This table covers 15 crystals that contain gallium. Its columns give the density and mean nearest-neighbour distance, computed with PET-OMat-S using UPET. The mean atomic mass is not a calculated result. It follows directly from the formula.

| crystal | structure | density (g/cm³) | mean atomic mass (u) | mean nearest-neighbour distance (Å) |
|---|---|---|---|---|
| Hf2GaRh | Pmmm | 12.267 | 132.40 | 2.857 |
| Ga3Pt2 | P-3m1 | 11.678 | 119.87 | 2.558 |
| GaTlAs2 | P4/mmm | 7.762 | 105.99 | 2.920 |
| TaGaGeC | P3m1 | 8.491 | 83.83 | 2.189 |
| ZrGa3 | I4/mmm | 7.100 | 75.10 | 2.816 |
| Ga2SbAs2P | I-4m2 | 4.696 | 73.67 | 2.517 |
| Ga2BSbAs2 | Cm | 5.343 | 70.31 | 2.282 |
| Ga2Co3Ge2 | Immm | 8.164 | 65.93 | 2.416 |
| Ga2InAgS4 | I4/m | 4.429 | 61.30 | 2.457 |
| SrAl2Ga2 | C2/m | 4.228 | 56.21 | 2.777 |
| ScGaSeS2 | P2/m | 3.768 | 51.55 | 2.484 |
| Ga4AsN3 | Pmm2 | 5.831 | 49.48 | 2.047 |
| AlGa2InS6 | R3 | 4.040 | 47.36 | 2.424 |
| Ga2PN | P3m1 | 4.749 | 46.11 | 2.091 |
| Al3Ga2InN6 | P3m1 | 4.895 | 34.94 | 1.940 |

In the table, GaTlAs2 has the largest mean nearest-neighbour distance. That value is 2.920 Å. At the other end sits Al3Ga2InN6, with 1.940 Å. Now compare the mean atomic mass with the mean nearest-neighbour distance. Crystals whose mean atomic mass is higher mostly have a larger mean nearest-neighbour distance too. This is a tendency, not a strict rule. Not every pair follows this. For TaGaGeC, the mean atomic mass is 83.83 u, above the 56.21 u of SrAl2Ga2. But the mean nearest-neighbour distance of TaGaGeC is 2.189 Å, which is smaller than the 2.777 Å of SrAl2Ga2.